### Calculated elastic constant C44, Young's modulus and maximum zone-centre phonon frequency without LO shift of crystals of two elements

The table lists the elastic constant C44, Young's modulus and maximum zone-centre phonon frequency without LO shift of 9 crystals of two elements, as calculated with MACE-MPA-0+D3(BJ) in MACE 0.3.16.

```
crystal,C44 (GPa),Young's modulus (GPa),"max. phonon at Γ, no LO shift (cm⁻¹)"
AgCl (wurtzite),0,1.46,217
Bi3Sb5 (R3m),12,29.67,133
InSe (R3m),9,36.63,222
InSe (P6_3/mmc),8,36.85,222
Bi2Se3 (R-3m),17,42.35,189
HfSe2 (CdI2 type),13,60.50,212
WS2 (R3m),8,92.24,428
Sn3N4 (P6_3/m),27,99.85,730
BN (wurtzite),268,788.08,1096
```

The Young's modulus ranges from 1.46 GPa for AgCl to 788.08 GPa for BN. Where the Young's modulus is higher, the maximum zone-centre phonon frequency without LO shift is usually higher too. An exception is seen for HfSe2 and InSe (R3m): HfSe2 has the higher Young's modulus of the two (60.50 GPa against 36.63 GPa), yet its maximum zone-centre phonon frequency without LO shift is lower (212 cm⁻¹ against 222 cm⁻¹).